Calculated shear modulus, elastic constant C12 and mean nearest-neighbour distance for crystals of four elements

This table holds calculated shear modulus, elastic constant C12 and mean nearest-neighbour distance for 17 crystals of four elements. The method was PET-OMat-S, run in UPET 0.3.1.

| crystal | shear modulus (GPa) | C12 (GPa) | mean nearest-neighbour distance (Å) |
|---|---|---|---|
| Cs2Rb2PCl (R-3m) | 5 | 8 | 3.476 |
| Ge4SnTe4S (R3m) | 18 | 22 | 2.823 |
| CdPbTeSe (P3m1) | 3 | 27 | 2.856 |
| MgCd5Te4Se2 (P3m1) | 13 | 30 | 2.774 |
| GaB2PN2 (I-4m2) | 152 | 36 | 1.785 |
| AlGaCu2Te4 (I-4) | 23 | 39 | 2.614 |
| LiAlSn2P4 (I-4) | 30 | 41 | 2.439 |
| Zn3Hg3SeS5 (P3m1) | 22 | 41 | 2.427 |
| GdCo2GeSn (I4mm) | 49 | 62 | 2.529 |
| La2NiSiO6 (P4/mmm) | 93 | 99 | 1.997 |
| Ti2Al3NiRu4 (P4mm) | 98 | 127 | 2.597 |
| Nb8GaNi2Si (P422) | 79 | 133 | 2.586 |
| Co3IrSi3Ge (R3) | 84 | 147 | 2.352 |
| SrYFe2O5 (P4/mmm) | 56 | 147 | 2.126 |
| ZrHf2Ge2O10 (R3m) | 70 | 168 | 2.088 |
| Co3Ni5Si2Ge2 (P3m1) | 51 | 214 | 2.345 |
| Ta2Nb3CN4 (I4/mmm) | 126 | 308 | 2.185 |

Of all the crystals here, Ta2Nb3CN4 has the highest elastic constant C12: 308 GPa. At the other end sits Cs2Rb2PCl, with 8 GPa. Crystals with a higher shear modulus tend to have a higher elastic constant C12 as well. The rule is not strict. GaB2PN2 and Co3Ni5Si2Ge2 break the pattern. With 152 GPa against 51 GPa, GaB2PN2 has the higher shear modulus. Its elastic constant C12 of 36 GPa is lower than the 214 GPa of Co3Ni5Si2Ge2. 4 crystals in the table contain tellurium. Their mean elastic constant C12 is 30 GPa. The rest average 118 GPa.